Calculated gap between filled and empty levels and substitution energy for iridium-doped crystals

Listed below are 8 iridium-doped crystals together with their gap between filled and empty levels and substitution energy. All values were obtained from r2SCAN calculations performed in VASP.

```
crystal     crystal structure                      defect  gap between filled and empty levels (eV)  substitution energy (eV)
NiRuGe2                Pmn2_1  Ir-doped, cell of 32 atoms                                      0.00                       0.0
PtN2                     Pa-3  Ir-doped, cell of 24 atoms                                      0.00                       0.3
CdAs2                  I4_122  Ir-doped, cell of 24 atoms                                      0.00                       2.1
LiLa2FeO6                 R-3  Ir-doped, cell of 40 atoms                                      0.00                       2.1
Cu2ZnSnSe4                I-4  Ir-doped, cell of 40 atoms                                      0.00                       2.7
InCuSe2                 I-42d  Ir-doped, cell of 32 atoms                                      0.00                       2.9
InGaZnO4                  R3m  Ir-doped, cell of 49 atoms                                      0.55                       3.2
AlN                  wurtzite  Ir-doped, cell of 48 atoms                                      1.19                       7.8
```

The substitution energy and the gap between filled and empty levels broadly increase together: where the substitution energy is higher, the gap between filled and empty levels is usually larger. Values of the substitution energy lie between 0.0 eV, for Ir-doped NiRuGe2, and 7.8 eV, for Ir-doped AlN.